Calculations with TPSS in JDFTx 1.7.0 give the density and lattice parameter a listed below for 10 crystals with the bcc structure.

```
crystal  density (g/cm³)  a (Å)
La                   6.3  4.174
Pb                  11.6  3.903
In                   7.3  3.733
Au                  18.7  3.269
Al                   2.6  3.241
Ti                   4.7  3.241
Pt                  20.8  3.148
Mo                  10.2  3.148
Pd                  11.9  3.099
Zn                   7.3  3.098
```

The largest lattice parameter a in the table belongs to La, at 4.174 Å, and the smallest to Zn, at 3.098 Å. No clear connection between the density and the lattice parameter a can be seen among these crystals.